# Films with (110) faces: density of states near the Fermi level and mean nearest-neighbour distance

This screening covers 12 films with (110) faces. For each crystal, the density of states near the Fermi level and mean nearest-neighbour distance were computed at the PBE level using VASP 6.6.1.

| crystal | crystal structure | film | DOS within 0.2 eV of the Fermi level (states/eV per atom) | mean nearest-neighbour distance (Å) |
|---|---|---|---|---|
| Al4CuPt(110) | Cmme | 4.5 Å | 0.375 | 2.552 |
| MnFeNi2(110) | P4/mmm | 3.7 Å | 0.978 | 2.436 |
| LaMgHg2(110) | Heusler | 10.5 Å | 0.578 | 3.177 |
| MnFe2N3(110) | – | 9 Å, Mn at the surface | 0.533 | 1.785 |
| Sc3Cd2Ag5(110) | – | 12 Å, Cd at the surface | 0.706 | 2.917 |
| K(110) | – | 11 Å, K at the surface | 0.888 | 4.539 |
| Ta(110) | bcc | 21.1 Å | 1.333 | 2.838 |
| BaMg2N2(110) | – | 11 Å, Ba at the surface | 0.094 | 2.180 |
| TiWSi4(110) | F222 | 6.1 Å | 0.626 | 2.449 |
| In3Sn2(110) | C2/m | 9.2 Å | 0.411 | 3.088 |
| Fe2NiN3(110) | – | 9 Å, Ni at the surface | 0.709 | 1.789 |
| CdTe(110) | rock salt | 6.4 Å | 0.420 | 3.006 |

The data give no sign of a systematic connection between density of states near the Fermi level and mean nearest-neighbour distance. The density of states near the Fermi level of Sc3Cd2Ag5(110) (0.706 states/eV per atom) is close to that of Fe2NiN3(110) (0.709 states/eV per atom). The mean nearest-neighbour distance, however, is 2.917 Å for Sc3Cd2Ag5(110) and 1.789 Å for Fe2NiN3(110). Of all crystals listed, Ta(110) has the highest density of states near the Fermi level (1.333 states/eV per atom). BaMg2N2(110) has the lowest density of states near the Fermi level (0.094 states/eV per atom).